For 14 films with (100) faces I calculated the electron affinity, ionisation energy and surface energy with PBEsol, using Quantum ESPRESSO, and the following table sets out the results.

```
crystal         crystal structure    film  electron affinity (eV)  ionisation energy (eV)  surface energy (J/m²)
GaAl3N4(100)               Pmn2_1   4.7 Å                     3.6                     5.5                  2.355
LiSiNO(100)                Pca2_1  13.0 Å                     2.4                     6.0                  1.677
GaInN2(100)                Pmn2_1   5.0 Å                     4.8                     5.4                  1.568
MgHfTiO5(100)                C2/m  10.0 Å                     4.7                     7.3                  1.410
GaCu2BS4(100)                 I-4  10.2 Å                     4.6                     5.5                  1.107
GeSnO4(100)               P-42_1m   6.9 Å                     6.2                     8.0                  1.091
SrLaGaO4(100)                I4mm   7.7 Å                     1.8                     4.6                  1.057
TiO2(100)                    C2/m  17.5 Å                     4.7                     7.5                  0.833
ZnCdO2(100)                Pmn2_1  10.2 Å                     5.1                     5.8                  0.822
Al5SbAs4(100)               I-4m2   4.1 Å                     3.8                     5.1                  0.632
AlGa4As4P(100)              I-4m2   4.0 Å                     3.8                     5.3                  0.607
BaBiBrO2(100)                I4mm   8.1 Å                     2.8                     4.9                  0.565
Mg2Sn3O8(100)                C2/m   9.9 Å                     3.9                     6.5                  0.531
Cd2HgF6(100)                 Immm   7.7 Å                     5.4                     7.4                  0.510
```

In this set, the surface energy and the electron affinity appear to vary independently of each other. The 3 crystals that contain nitrogen have a mean surface energy of 1.867 J/m², the others one of 0.833 J/m². Of the crystals in the table, GaAl3N4(100) has the highest surface energy (2.355 J/m²) and Cd2HgF6(100) the lowest (0.510 J/m²).